# Table of net spin moment per atom, formation energy and volume per atom: crystals of space group Fm-3m

For 12 crystals of space group Fm-3m, the net spin moment per atom, formation energy and volume per atom given here were computed at the PBE level using VASP. Of the quantities listed, the mean atomic mass is the one determined by the formula and not by the calculations.

| crystal | mean atomic mass (u) | net moment per atom (μB) | formation energy (eV/atom) | volume per atom (Å³) |
|---|---|---|---|---|
| TaFe3 | 87.12 | 1.257 | -0.114 | 12.80 |
| Cr6Fe16Si7 | 48.35 | 0.957 | -0.086 | 11.67 |
| Lu3Cd8Ni3Pt | 119.69 | 0.000 | -0.269 | 19.53 |
| Li7Ni9Sb8 | 64.62 | 0.000 | -0.380 | 16.08 |
| Nb6Zn15Fe8 | 68.44 | 0.337 | 0.028 | 14.68 |
| Hf6Ni16Ge7 | 86.84 | 0.000 | -0.588 | 13.43 |
| V2Fe8Co13B6 | 47.57 | 0.923 | -0.222 | 9.90 |
| Zr6NiPd6Si16 | 58.41 | 0.000 | -0.395 | 15.70 |
| Ti6Ni16Si7 | 49.06 | 0.000 | -0.703 | 12.01 |
| Fe8Ni15C6 | 48.25 | 0.653 | 0.095 | 9.57 |
| Hf2Fe21C6 | 55.23 | 1.301 | -0.048 | 10.24 |
| InCo22B6 | 50.90 | 0.919 | -0.105 | 9.98 |

In general, the mean atomic mass rises with the volume per atom, though not in every case. A case that does not fit is the comparison of Li7Ni9Sb8 (volume per atom 16.08 Å³, mean atomic mass 64.62 u) with TaFe3 (volume per atom 12.80 Å³, mean atomic mass 87.12 u), where the larger volume per atom is accompanied by a lower mean atomic mass. The largest volume per atom in the table belongs to Lu3Cd8Ni3Pt (19.53 Å³), and the smallest to Fe8Ni15C6 (9.57 Å³). Of the crystals in the table, 6 contain iron. Their mean volume per atom is 11.48 Å³, while that of the rest is 14.46 Å³.

It is known that PBE usually overestimates volumes slightly. The calculated densities are therefore slightly too low.